This table gives the maximum shift of a host atom and outward shift of the neighbours of 8 point defects in crystals that contain silicon. All values were calculated with MEAM using LAMMPS 22 Jul 2025.

| crystal | crystal structure | defect | max. shift of a host atom (Å) | mean outward shift of neighbours (Å) |
|---|---|---|---|---|
| Si13C3 | Pm | Si vacancy (site 4 of 13), cell of 31 atoms | 0.09 | 0.01 |
| SiC | Imm2 | Si-on-C antisite (site 3 of 3), cell of 30 atoms | 0.17 | 0.17 |
| Si2C3 | I-4m2 | C vacancy (site 4 of 4), cell of 49 atoms | 0.17 | -0.17 |
| Si3C | P3m1 | Si vacancy (next to 1 C), cell of 35 atoms | 0.43 | -0.16 |
| Si5C | Imm2 | C-on-Si antisite (next to 2 C), cell of 30 atoms | 0.44 | -0.42 |
| Si4C | R3m | Si vacancy (site 8 of 8), cell of 29 atoms | 0.44 | -0.22 |
| Si7C | Amm2 | Si vacancy (site 5 of 5), cell of 31 atoms | 0.50 | -0.36 |
| Si5C3 | Pm | C vacancy (site 2 of 3), cell of 31 atoms | 1.32 | -0.21 |

The smallest maximum shift of a host atom in this set is that of the Si vacancy in Si13C3 (0.09 Å), and the largest is that of the C vacancy in Si5C3 (1.32 Å). The maximum shift of a host atom and the outward shift of the neighbours mostly move in opposite directions in this table: a larger maximum shift of a host atom usually goes with a smaller outward shift of the neighbours. The tendency does not hold for the C vacancy in Si5C3 and the C-on-Si antisite in Si5C. The maximum shift of a host atom of the C vacancy in Si5C3 is larger (1.32 Å, against 0.44 Å for the C-on-Si antisite in Si5C). Its outward shift of the neighbours is larger (-0.21 Å, against -0.42 Å).